The table lists effective electron mass, volume per atom and band gap for 12 crystals of 5 elements, calculated with r2SCAN in GPAW. The mean atomic mass in the table comes from the formula of each crystal rather than from the calculations.

| crystal | structure | electron mass (mₑ) | volume per atom (Å³) | mean atomic mass (u) | band gap (eV) |
|---|---|---|---|---|---|
| Na4MgZnSi2O8 | P1 | 0.442 | 12.627 | 22.9 | 4.1 |
| BaSrZrTiO6 | F-43m | 0.649 | 13.424 | 46.0 | 2.8 |
| BaSrZrSnO6 | F-43m | 0.458 | 14.100 | 53.1 | 5.0 |
| BaSrZrPbO6 | F-43m | 0.378 | 14.915 | 61.9 | 3.0 |
| CsCdCO3F | P-6m2 | 0.415 | 15.650 | 46.3 | 2.1 |
| KPTeH2O3 | Cm | 0.685 | 16.576 | 31.0 | 3.6 |
| ZnCuAgGeS4 | I-4 | 0.161 | 20.001 | 54.7 | 0.7 |
| NaLiTiCu2Se4 | P-42m | 1.361 | 23.621 | 57.9 | 1.5 |
| AlGaCu2Te2Se2 | C2 | 0.120 | 24.529 | 79.6 | 0.9 |
| Li2HgSiTeSe3 | Cc | 0.148 | 26.105 | 75.9 | 1.3 |
| Al2GaInSb2As2 | Fmm2 | 0.138 | 27.185 | 79.0 | 0.6 |
| Cs2SnPbBrCl5 | I4mm | 0.264 | 36.188 | 84.9 | 1.5 |

In volume per atom, the table spans from Na4MgZnSi2O8, at 12.627 Å³, up to Cs2SnPbBrCl5, at 36.188 Å³. In most pairs of crystals, the one with the higher mean atomic mass also has the larger volume per atom.

A departure from this pattern is seen for BaSrZrSnO6 and KPTeH2O3. Their mean atomic masses are 53.1 u and 31.0 u, so BaSrZrSnO6 has the higher mean atomic mass, but the volumes per atom are 14.100 Å³ and 16.576 Å³, so the volume per atom of BaSrZrSnO6 is smaller. Likewise, BaSrZrPbO6 has the higher mean atomic mass when set against ZnCuAgGeS4, at 61.9 u versus 54.7 u, while its volume per atom, at 14.915 Å³, is smaller than the 20.001 Å³ of ZnCuAgGeS4. The mean volume per atom is 14.549 Å³ for the 6 crystals that contain oxygen and 26.271 Å³ for all other entries.